The table below lists the substitution energy and density of states near the Fermi level of 6 niobium-doped crystals that contain hafnium. All values were calculated with PBEsol in GPAW.

\begin{tabular}{lrrrr}
\hline
crystal & crystal structure & defect & substitution energy (eV) & DOS within 0.4 eV of the Fermi level (states/eV per atom) \\
\hline
HfAu2 & I4/mmm & Nb-doped, cell of 27 atoms & 1.60 & 0.474 \\
Hf3TiN4 & Pm-3m & Nb-doped, cell of 32 atoms & 1.23 & 0.357 \\
Hf2S & P6\_3/mmc & Nb-doped, cell of 24 atoms & 0.87 & 0.532 \\
HfSi2 & Cmcm & Nb-doped, cell of 30 atoms & 0.61 & 0.297 \\
ZrHf & WC type & Nb-doped, −3\% biaxial strain in the (0001) plane, cell of 36 atoms & 0.46 & 1.142 \\
Hf2Mo2C3 & R3m & Nb-doped, cell of 28 atoms & -0.47 & 0.450 \\
\hline
\end{tabular}

No clear relation between the density of states near the Fermi level and the substitution energy was evident in this table. Of the crystals in the table, Nb-doped ZrHf had the highest density of states near the Fermi level, at 1.142 states/eV per atom, and Nb-doped HfSi2 the lowest, at 0.297 states/eV per atom. Only neutral defects were considered, and the pure elements served as the reservoir for exchanged atoms.